The table lists volume per atom, maximum atomic spin moment, formation energy and density for 9 crystals that contain titanium, all calculated at the PBE+D3(BJ) level with GPAW.

| crystal | structure | volume per atom (Å³) | max. spin moment of an atom (μB) | formation energy (eV/atom) | density (g/cm³) |
|---|---|---|---|---|---|
| Ti2IBr2Cl3 | Pm | 26.87 | 0.107 | -1.531 | 3.776 |
| Ti2ReWS8 | P-6m2 | 17.65 | 0.369 | -0.986 | 5.663 |
| TiNbI8 | C2 | 36.15 | 0.676 | -0.917 | 5.311 |
| TiIrBr6 | C2 | 26.41 | 0.742 | -0.937 | 5.654 |
| Ti3VSe3S5 | P3m1 | 18.93 | 0.799 | -1.093 | 4.327 |
| Ti3VS8 | P2/m | 17.45 | 0.808 | -1.302 | 3.577 |
| TiV3Se4S4 | P-6m2 | 18.35 | 0.823 | -0.914 | 4.864 |
| TiVSe3S | Pm | 19.01 | 0.910 | -0.964 | 5.355 |
| TiVCl6 | P-31m | 23.28 | 1.793 | -1.542 | 2.777 |

Of all entries, Ti2ReWS8 has the highest density (5.663 g/cm³) and TiVCl6 the lowest (2.777 g/cm³). In general, formation energy and density go up together here, with a few departures. Not every pair fits. TiV3Se4S4 has -0.914 eV/atom for the formation energy and Ti2ReWS8 has -0.986 eV/atom, but the density of TiV3Se4S4 (4.864 g/cm³) is lower than that of Ti2ReWS8 (5.663 g/cm³). Mean density: 4.180 g/cm³ for the 5 crystals that contain vanadium, 5.101 g/cm³ for all others.

Whether each crystal can actually be made is not settled by these calculations. Some are only on paper.